Below are 6 point defects in crystals that contain cadmium with their distance to the site's neighbours, maximum gap near the Fermi level and change in volume per atom. We computed them with r2SCAN, using VASP 6.6.1.

| crystal | crystal structure | defect | mean distance to neighbours (Å) | max. gap near the Fermi level (eV) | change in volume (%) |
|---|---|---|---|---|---|
| SrCd2As2 | P-3m1 | Li-doped, cell of 30 atoms | 2.7155 | 0.74 | -0.8 |
| CdZnS2 | P-4m2 | Ga-doped, cell of 32 atoms | 2.3603 | 1.83 | -0.1 |
| CdGeO3 | R-3c | Ga-doped, cell of 40 atoms | 1.9840 | 1.96 | 0.9 |
| Ga4CdSb4Se | R3m | Bi-doped, cell of 40 atoms | 2.7598 | 0.29 | 1.1 |
| CdS | zinc blende | 3.7% I | 2.9765 | 1.49 | 2.1 |
| Zn5Cd3S8 | P3m1 | 12.5% Cl | 2.6556 | 0.77 | 4.1 |

The maximum gap near the Fermi level and the distance to the site's neighbours mostly run against each other: a larger maximum gap near the Fermi level usually means a smaller distance to the site's neighbours. The trend fails for CdS with 3.7% I and Li-doped SrCd2As2. CdS with 3.7% I has the larger maximum gap near the Fermi level of the two, 1.49 eV against 0.74 eV. Still, its distance to the site's neighbours is larger, at 2.9765 Å against 2.7155 Å. In maximum gap near the Fermi level, Bi-doped Ga4CdSb4Se sits at the bottom with 0.29 eV. Ga-doped CdGeO3 sits at the top with 1.96 eV.